We now look at 18 crystals that contain selenium. Their minimum direct gaps, as given below, come from WC calculations carried out in SIESTA. All structures had first been relaxed with PBE, and the calculations were then done on those structures. Unlike the other columns, the mean atomic mass needs no calculation of the crystal. The formula fixes it.

| crystal | minimum direct gap (eV) | mean atomic mass (u) |
|---|---|---|
| Al2SeS (Pmn2_1) | 1.68 | 41.25 |
| HfSeO5 (Pnma) | 2.58 | 48.21 |
| Mg3HgSeS3 (P3m1) | 1.31 | 56.08 |
| SiSe2 (I-42d) | 2.58 | 62.01 |
| Ga2SeS (Pmn2_1) | 1.60 | 62.62 |
| Zn2CdSeS2 (P3m1) | 0.57 | 64.38 |
| MgZn3Se4 (P3m1) | 1.44 | 67.04 |
| PdSeS (Pca2_1) | 1.04 | 72.48 |
| Mg5Hg3Se4S4 (R3m) | 0.15 | 72.96 |
| ScAgSe2 (I4_1/amd) | 1.04 | 77.69 |
| Zn2PbSeS2 (P3m1) | 0.88 | 80.18 |
| In2SeS (Pmn2_1) | 1.42 | 85.17 |
| K2Au2GeSe4 (Fddd) | 1.30 | 95.63 |
| BaPbSeS (R3m) | 1.66 | 113.89 |
| Pb3SeS2 (C2/m) | 0.40 | 127.45 |
| Pb3SeS2 (Imm2) | 0.46 | 127.45 |
| SnPb4Se5 (I4/mmm) | 0.16 | 134.24 |
| PbSe (rock salt) | 0.43 | 143.09 |

There is a general tendency for the mean atomic mass to be lower in crystals whose minimum direct gap is larger. An exception appears with BaPbSeS and Zn2CdSeS2. The mean atomic mass of BaPbSeS is higher (113.89 u, against 64.38 u for Zn2CdSeS2), even though BaPbSeS has the larger minimum direct gap (1.66 eV, against 0.57 eV). We see the same kind of departure when comparing K2Au2GeSe4 with Mg5Hg3Se4S4. Here K2Au2GeSe4 has the larger minimum direct gap, 1.30 eV as opposed to 0.15 eV, and yet its mean atomic mass (95.63 u) is higher than that of Mg5Hg3Se4S4 (72.96 u). The 6 crystals that contain lead have a mean minimum direct gap of 0.67 eV, while the others have a mean of 1.39 eV.